Computed density of states near the Fermi level and maximum atomic spin moment of single layers that contain selenium

The following table summarizes calculated density of states near the Fermi level and maximum atomic spin moment for 6 single layers that contain selenium. The calculations employed LDA as implemented in VASP 6.6.1. Prior to these calculations, all structures had been relaxed using PBE+D3(BJ).

\begin{tabular}{lrr}
\hline
crystal & DOS within 0.2 eV of the Fermi level (states/eV per atom) & max. spin moment of an atom (μB) \\
\hline
VSe2 & 0.84 & 0.115 \\
VSnSeS3 & 0.53 & 0.408 \\
VSeS & 0.76 & 0.590 \\
VAlTe2Se2 & 0.50 & 0.627 \\
HfVSe4 & 0.56 & 0.933 \\
V4Te6SeS & 0.86 & 0.401 \\
\hline
\end{tabular}

A higher density of states near the Fermi level is, for the most part, accompanied by a smaller maximum atomic spin moment. A counterexample is given by VSeS and VSnSeS3. With a density of states near the Fermi level of 0.76 states/eV per atom, VSeS exceeds VSnSeS3 (0.53 states/eV per atom) in this respect, but its maximum atomic spin moment, 0.590 μB, is larger than the 0.408 μB found for VSnSeS3. Among the crystals considered, HfVSe4 has the largest maximum atomic spin moment (0.933 μB), while VSe2 has the smallest (0.115 μB).